**Outward shift of the neighbours, maximum shift of a host atom and maximum gap near the Fermi level of point defects in crystals that contain silicon**

Each of the 15 point defects in crystals that contain silicon in the table was calculated with r2SCAN in VASP, and the table gives the resulting outward shift of the neighbours, maximum shift of a host atom and maximum gap near the Fermi level.

```
crystal    crystal structure                                               defect  mean outward shift of neighbours (Å)  max. shift of a host atom (Å)  max. gap near the Fermi level (eV)
Hf3Si3N8                  C2           Hf vacancy (site 1 of 2), cell of 27 atoms                                  -0.3                           1.17                                 0.7
SiGe2               I4_1/amd                         Si vacancy, cell of 29 atoms                                  -0.3                           0.26                                 0.3
SnSiO4                  Cmmm                  Si-on-Sn antisite, cell of 24 atoms                                  -0.2                           0.23                                 2.9
CaSiO3                   P-1            O vacancy (site 4 of 9), cell of 29 atoms                                  -0.1                           0.15                                 3.7
SiGeSn2O8                 C2            O vacancy (site 3 of 4), cell of 23 atoms                                  -0.1                           0.44                                 3.3
SiGe             zinc blende                  Si-on-Ge antisite, cell of 54 atoms                                   0.0                           0.03                                 0.8
HfSiC2                  P3m1  C vacancy (next to 1 Hf and 3 Si), cell of 31 atoms                                   0.0                           0.26                                 0.4
HfSiSn2O8               Immm                  Hf-on-Sn antisite, cell of 24 atoms                                   0.0                           0.03                                 3.1
SiGe3                 P2_1/m                  Ge-on-Si antisite, cell of 32 atoms                                   0.0                           0.04                                 0.3
SiGeO4                  Pnc2                         Si vacancy, cell of 23 atoms                                   0.1                           0.20                                 3.3
Si3GeO8                 Cmmm           Si vacancy (site 1 of 2), cell of 23 atoms                                   0.1                           0.17                                 4.4
Si4SnC5                  R3m    Sn-on-Si antisite (site 1 of 4), cell of 40 atoms                                   0.2                           0.26                                 1.1
TiSi4C5                   Cm           Si vacancy (site 4 of 4), cell of 29 atoms                                   0.2                           0.29                                 0.4
Si5SnC6                   C2     Si-on-C antisite (site 3 of 3), cell of 36 atoms                                   0.3                           0.27                                 1.2
SiC                   P6_3mc           Si vacancy (site 2 of 2), cell of 31 atoms                                   0.3                           0.33                                 0.9
```

Averaged over the 6 crystals that contain oxygen, the maximum gap near the Fermi level is 3.5 eV, while the remaining crystals average 0.7 eV. Knowing the maximum shift of a host atom of a crystal in this set says little about its maximum gap near the Fermi level.